Below are 8 crystals that contain carbon. For each, Poisson's ratio, volume per atom and elastic constant C13 were computed with SevenNet-0 in SevenNet.

```
crystal  structure  Poisson's ratio  volume per atom (Å³)  C13 (GPa)
Hf4WC5        R-3m           0.3026                 12.07     203.44
V6CN2         P312           0.3583                 10.62     196.90
TaVCN         R-3m           0.3870                 10.04     196.02
TaVC2       P4/mmm           0.3543                 10.24     166.34
MoSiC2       P-4m2           0.4082                 11.61     164.82
In4C3         R-3m           0.3323                 16.66      81.57
HfTiPC      P4/mmm           0.2610                 14.63      47.17
Na2PtC2      P-3m1           0.2663                 18.83      −2.17
```

Crystals with a larger volume per atom tend to have a lower elastic constant C13. Hf4WC5 breaks the tendency. With 12.07 Å³, its volume per atom is larger than the 10.24 Å³ of TaVC2. Its elastic constant C13 of 203.44 GPa is higher than the 166.34 GPa of TaVC2. The highest elastic constant C13 belongs to Hf4WC5 (203.44 GPa), and the lowest elastic constant C13 to Na2PtC2 (−2.17 GPa). Averaged over the 3 crystals that contain vanadium, the elastic constant C13 is 186.42 GPa. Over all other crystals it is 98.97 GPa.